**Calculated change in volume per atom and distance to the site's neighbours for point defects in crystals that contain chlorine**

This table holds calculated change in volume per atom and distance to the site's neighbours for 8 point defects in crystals that contain chlorine. The method was PET-MAD-S 1.6, and the program was UPET.

| crystal | crystal structure | defect | change in volume (%) | mean distance to neighbours (Å) |
|---|---|---|---|---|
| RbK2Cl3 | Immm | 25% Ba | 2.6 | 3.1233 |
| Mg2SnPCl3 | P4/mmm | Sb-doped, cell of 28 atoms | 0.0 | 2.7013 |
| Mg2AsCl | P3m1 | S-doped, −1.2% biaxial strain in the (0001) plane, cell of 36 atoms | −0.7 | 2.6451 |
| Cd2AsCl | R3m | 12.5% S, +2.4% biaxial strain in the (0001) plane | −0.7 | 2.6306 |
| Sr2NCl | R-3m | 14.3% O | −0.9 | 2.6464 |
| Cu4ICl3 | R3m | Se-doped, −1% biaxial strain in the (111) plane, cell of 32 atoms | −1.2 | 2.2901 |
| Li3Ag3BrCl5 | P3m1 | Cu-doped, cell of 36 atoms | −1.5 | 2.6243 |
| Cs3Sb2Cl9 | P321 | S-doped, cell of 28 atoms | −2.4 | 2.5327 |

Distance to the site's neighbours and change in volume per atom tend to rise together in this table. Sr2NCl with 14.3% O and Cd2AsCl with 12.5% S go against this tendency. The distance to the site's neighbours of Sr2NCl with 14.3% O is 2.6464 Å and that of Cd2AsCl with 12.5% S is 2.6306 Å, but the change in volume per atom of Sr2NCl with 14.3% O, −0.9 %, is smaller than that of Cd2AsCl with 12.5% S, −0.7 %. RbK2Cl3 with 25% Ba has the largest change in volume per atom in the table, 2.6 %. The smallest belongs to S-doped Cs3Sb2Cl9, with −2.4 %.